# Crystals of space group R-3m that contain lithium, with computed Poisson's ratio, volume per atom and longitudinal speed of sound

Calculations with PET-OMAD-S in UPET were carried out for 12 crystals of space group R-3m that contain lithium, and the resulting Poisson's ratio, volume per atom and longitudinal speed of sound are tabulated below. The mean atomic mass is not a result of the calculations but follows directly from the chemical formula.

| crystal | Poisson's ratio | volume per atom (Å³) | longitudinal speed of sound (km/s) | mean atomic mass (u) |
|---|---|---|---|---|
| LiYTe2 | 0.20 | 27.512 | 3.3 | 87.76 |
| LiSbTe2 | 0.21 | 27.312 | 3.2 | 95.97 |
| Li3In2 | 0.23 | 18.422 | 3.7 | 50.09 |
| LiLa2Ag3 | 0.24 | 22.034 | 3.6 | 101.39 |
| LiYS2 | 0.25 | 19.590 | 5.2 | 39.99 |
| LiBiSe2 | 0.26 | 23.345 | 3.2 | 93.47 |
| LiBiTe2 | 0.26 | 28.395 | 2.8 | 117.78 |
| LiCoSe2 | 0.27 | 16.170 | 4.2 | 55.95 |
| LiSbS2 | 0.27 | 19.800 | 4.2 | 48.21 |
| LiGaTe2 | 0.28 | 23.781 | 3.3 | 82.97 |
| LiMoS2 | 0.28 | 14.776 | 5.4 | 41.75 |
| Li | 0.33 | 20.174 | 5.8 | 6.94 |

Crystals with a higher longitudinal speed of sound are generally found to have a lower mean atomic mass, although the trend is not followed in every case. If LiLa2Ag3 is compared with LiBiSe2, the tendency is seen to be reversed. The longitudinal speed of sound of LiLa2Ag3 (3.6 km/s) is higher than that of LiBiSe2 (3.2 km/s), whereas its mean atomic mass (101.39 u) is higher than that of LiBiSe2 (93.47 u). At one end of the range lies Li, whose longitudinal speed of sound of 5.8 km/s is the highest in the table. At the other end lies LiBiTe2, with 2.8 km/s.